Data set: change in volume per atom and maximum atomic spin moment of antimony-doped crystals that contain germanium

For 14 antimony-doped crystals that contain germanium, we report the change in volume per atom and maximum atomic spin moment as obtained from calculations with PBEsol, run in the unnamed plane-wave code.

| crystal | crystal structure | defect | change in volume (%) | max. spin moment of an atom (μB) |
|---|---|---|---|---|
| GeBi2O5 | Cmc2_1 | Sb-doped, cell of 32 atoms | 3.022 | 0.19 |
| FeCo2Ge | Heusler | Sb-doped, cell of 32 atoms | 1.749 | 2.80 |
| LiGe2N3 | Cmc2_1 | Sb-doped, cell of 36 atoms | 2.853 | 0.17 |
| SiGeO4 | C222_1 | Sb-doped, cell of 24 atoms | 7.285 | 0.21 |
| Mn2Ge | P6_3/mmc | Sb-doped, cell of 36 atoms | 1.524 | 2.25 |
| Al2SiGeO7 | Cm | Sb-doped, cell of 44 atoms | 1.471 | 0.16 |
| Fe6Ge2B | P-62m | Sb-doped, cell of 27 atoms | 2.509 | 2.29 |
| SiGe3O8 | C2 | Sb-doped, cell of 24 atoms | 5.822 | 0.21 |
| MnAlGe | P4/nmm | Sb-doped, cell of 24 atoms | 2.048 | 1.84 |
| GeNi2O4 | spinel | Sb-doped, cell of 28 atoms | 5.623 | 1.54 |
| Si2GeO6 | C2 | Sb-doped, cell of 36 atoms | 3.326 | 0.18 |
| Si2GeSnO8 | C2 | Sb-doped, cell of 48 atoms | 2.150 | 0.19 |
| FeGe2 | I4/mcm | Sb-doped, cell of 24 atoms | 2.167 | 1.24 |
| La2MgGeO6 | R-3 | Sb-doped, cell of 70 atoms | 2.122 | 0.20 |

The changes in volume per atom do not follow the maximum atomic spin moments in any clear way across this set.